We calculated the minimum optical phonon frequency and mean nearest-neighbour distance of 9 crystals of four elements with PBE, using SIESTA, and the results are listed below. Unlike the other columns, the mean atomic mass is taken from the formula and not from the calculations.

\begin{tabular}{lrrrr}
\hline
crystal & structure & min. optical phonon at Γ (cm⁻¹) & mean atomic mass (u) & mean nearest-neighbour distance (Å) \\
\hline
CsGaSO & Pmm2 & 38 & 62.67 & 2.2915 \\
HfWH2O6 & R-3 & -1451 & 46.03 & 1.5750 \\
AlGaIn2O6 & R3 & 127 & 42.23 & 2.0035 \\
Li2AlGaO4 & C2/m & 224 & 21.82 & 2.0036 \\
Al2In2Sb3As & Pmm2 & 41 & 90.48 & 2.6942 \\
Hf2TiCN2 & P-3m1 & 114 & 74.15 & 2.2373 \\
AlGaSbN & Pmm2 & 97 & 58.12 & 2.1695 \\
Cs2RbYF6 & Fm-3m & -69 & 55.42 & 2.4889 \\
CaMn2AsP & P3m1 & 118 & 51.17 & 2.5040 \\
\hline
\end{tabular}

Al2In2Sb3As comes out on top in mean nearest-neighbour distance, at 2.6942 Å, while HfWH2O6 sits at the bottom with 1.5750 Å. If you compare pairs of crystals, the one with the larger mean nearest-neighbour distance mostly also has the higher mean atomic mass. Not every pair follows this. For CaMn2AsP the mean nearest-neighbour distance is 2.5040 Å and the mean atomic mass is 51.17 u. For Hf2TiCN2 they are 2.2373 Å and 74.15 u. So the larger mean nearest-neighbour distance here comes with the lower mean atomic mass.

A word on reading the table: frequencies listed as negative are really imaginary. Their presence tells us that this form of the structure is not stable.